Here are 9 films with (110) faces with their minimum direct gap, ionisation energy and electron affinity. These values come from HSE06 calculations run in VASP 6.6.1. The crystal structures were relaxed beforehand with PBE, not with the method used for these values.

| crystal | crystal structure | film | minimum direct gap (eV) | ionisation energy (eV) | electron affinity (eV) |
|---|---|---|---|---|---|
| KCl(110) | rock salt | 6.8 Å | 5.264 | 6.6 | 1.339 |
| CsI(110) | CsCl type | 16.5 Å | 4.282 | 5.6 | 1.355 |
| AlN(110) | zinc blende | 7.8 Å | 3.894 | 6.3 | 2.844 |
| SiC(110) | zinc blende | 4.6 Å, H-capped | 3.885 | 5.9 | 2.160 |
| CsH(110) | CsCl type | 5.4 Å | 3.464 | 3.4 | 0.691 |
| MgTe(110) | zinc blende | 20.7 Å | 3.192 | 6.4 | 3.193 |
| BAs(110) | zinc blende | 20.4 Å | 2.284 | 5.5 | 4.460 |
| CdO(110) | zinc blende | 7.3 Å | 1.751 | 6.6 | 4.853 |
| HgSe(110) | zinc blende | 15.5 Å | 0.678 | 5.8 | 5.117 |

In this set, KCl(110) has the largest minimum direct gap, 5.264 eV, and HgSe(110) the smallest, 0.678 eV. There is a general tendency for the minimum direct gap to be smaller when the electron affinity is larger, but it is a tendency, not a strict rule. CsI(110) and CsH(110) go against the trend. The electron affinity is larger for CsI(110) (1.355 eV versus 0.691 eV), but the minimum direct gap of CsI(110) (4.282 eV) is larger than that of CsH(110) (3.464 eV).